For this exercise, 9 films that contain chromium were calculated with PBEsol in SIESTA 5.4.2, and the table gives their surface energy, maximum atomic spin moment, work function and density of states near the Fermi level.

| crystal | crystal structure | film | surface energy (J/m²) | max. spin moment of an atom (μB) | work function (eV) | DOS within 0.2 eV of the Fermi level (states/eV per atom) |
|---|---|---|---|---|---|---|
| Mn3CrTe4(10-10) | P-3m1 | 7.1 Å | 0.65 | 3.8 | 4.49 | 0.673 |
| TiCr2S4(001) | C2/m | 15.8 Å | 0.54 | 2.6 | 4.85 | 0.629 |
| CrCoSi2(001) | P2_1 | 4.5 Å | 2.58 | 2.7 | 3.97 | 0.702 |
| Sr2CrO4(001) | I4/mmm | 19.1 Å | 0.72 | 1.8 | 2.20 | 0.388 |
| CrPbO4(010) | Cmmm | 10.1 Å | 0.55 | 2.1 | 5.80 | 0.457 |
| ZrCrN2(110) | P4/mmm | 4.4 Å | 1.45 | 2.5 | 2.48 | 0.453 |
| HfTiCrN3(110) | I4mm | 4.3 Å | 1.54 | 1.8 | 2.52 | 0.366 |
| CrAg2O2(10-10) | P-3m1 | 5.0 Å | 1.28 | 2.5 | 4.46 | 0.261 |
| CrSb(11-20) | NiAs type | 5.9 Å | 1.37 | 3.5 | 4.29 | 0.584 |

As a rule, the maximum atomic spin moment and the density of states near the Fermi level rise together here, although the rule need not hold for every pair. A case that runs against it is CrAg2O2(10-10), whose maximum atomic spin moment of 2.5 μB exceeds the 1.8 μB of Sr2CrO4(001), while its density of states near the Fermi level of 0.261 states/eV per atom is lower than the value for Sr2CrO4(001), 0.388 states/eV per atom. If we separate the 3 crystals that contain oxygen from the rest, the mean maximum atomic spin moment is 2.1 μB for the first group and 2.8 μB for the second.